Crystals of four elements, calculated volume per atom, minimum optical phonon frequency and Young's modulus

The table lists the volume per atom, minimum optical phonon frequency and Young's modulus of 7 crystals of four elements. All values were calculated with PBEsol in the unnamed plane-wave code.

| crystal | volume per atom (Å³) | min. optical phonon at Γ (cm⁻¹) | Young's modulus (GPa) |
|---|---|---|---|
| Ba2CaTi3O9 (Cmmm) | 12.120 | −156 | 262.6 |
| ZrZn4Sb2As2 (P4/mmm) | 21.767 | 27 | 78.0 |
| Ni2PtSi2Ge (Pmm2) | 12.928 | 56 | 156.9 |
| Ba3Ti2TaO9 (Cmmm) | 12.903 | 90 | 274.6 |
| HfTaNb2C4 (P4/mmm) | 11.255 | 151 | 533.8 |
| SrNiAgAs2 (I-4m2) | 19.140 | 35 | 79.7 |
| VW3CN3 (P3m1) | 9.748 | 93 | 547.0 |

A larger volume per atom usually goes with a lower Young's modulus in this table. Ba3Ti2TaO9 goes against this. Its volume per atom is larger than that of Ba2CaTi3O9 (12.903 Å³ against 12.120 Å³). Yet its Young's modulus is higher (274.6 GPa against 262.6 GPa).

A negative frequency in this table stands for an imaginary frequency. An imaginary frequency means that the structure is not stable in this form.